Sheets that contain sulfur: density of states near the Fermi level, interlayer binding energy, mean nearest-neighbour distance and layer spacing

VASP calculations at the PBE+D3(BJ) level provide the density of states near the Fermi level, interlayer binding energy, mean nearest-neighbour distance and layer spacing listed here for 6 sheets that contain sulfur.

| crystal | form | DOS within 0.2 eV of the Fermi level (states/eV per atom) | binding energy of the two layers (J/m²) | mean nearest-neighbour distance (Å) | layer spacing (Å) |
|---|---|---|---|---|---|
| HfTeS | turned 180°, S over S | 0.223 | 0.38 | 2.649 | 6.3500 |
| TaTeS | parallel, S over S | 0.707 | 0.64 | 2.577 | 6.2586 |
| NbSeS | parallel, Se over a hollow | 0.894 | 0.56 | 2.509 | 6.0726 |
| Ta2SiS2 | parallel, S over S | 0.341 | 0.39 | 2.501 | 9.1767 |
| TiSeS | parallel, S over Se | 0.248 | 0.35 | 2.452 | 6.3443 |
| NbSO | turned 180°, O over a hollow | 1.195 | 0.45 | 2.218 | 5.4777 |

Layer spacing ranges from 5.4777 Å for NbSO to 9.1767 Å for Ta2SiS2. Crystals with a higher density of states near the Fermi level mostly have a smaller layer spacing. One exception is Ta2SiS2: its density of states near the Fermi level is higher than that of HfTeS (0.341 states/eV per atom against 0.223 states/eV per atom), yet its layer spacing is larger (9.1767 Å against 6.3500 Å).